The table lists the Young's modulus and effective hole mass of 11 crystals of three elements, calculated with r2SCAN in the unnamed code. No calculation enters the mean atomic mass, which is fixed by the chemical formula.

| crystal | Young's modulus (GPa) | mean atomic mass (u) | hole mass (mₑ) |
|---|---|---|---|
| CdSnO3 (R3c) | 207.2 | 55.8 | 2.17 |
| CoPtBr6 (R-3) | 51.7 | 91.7 | 1.85 |
| Y3GaN4 (P-43m) | 92.9 | 49.1 | 1.48 |
| MgIn2O4 (spinel) | 170.2 | 45.4 | 1.43 |
| SnPb5O8 (P4_22_12) | 34.3 | 91.6 | 1.26 |
| Li3Ag5O4 (C2/m) | 30.4 | 52.0 | 0.91 |
| Al5InP6 (P31m) | 119.5 | 36.3 | 0.42 |
| YScN2 (P4/mmm) | 340.9 | 40.5 | 0.36 |
| Zn3HgSe4 (Cm) | 62.7 | 89.1 | 0.26 |
| In4As3P (Pm) | 76.6 | 89.4 | 0.08 |
| In3As2P (Imm2) | 78.8 | 87.5 | 0.07 |

The highest Young's modulus in the set belongs to YScN2, at 340.9 GPa, while Li3Ag5O4 has the lowest Young's modulus, at 30.4 GPa. The mean atomic mass mostly decreases as the Young's modulus increases. Compared with Li3Ag5O4, In4As3P has a higher Young's modulus (76.6 GPa against 30.4 GPa) but a higher mean atomic mass (89.4 u against 52.0 u), contrary to the trend.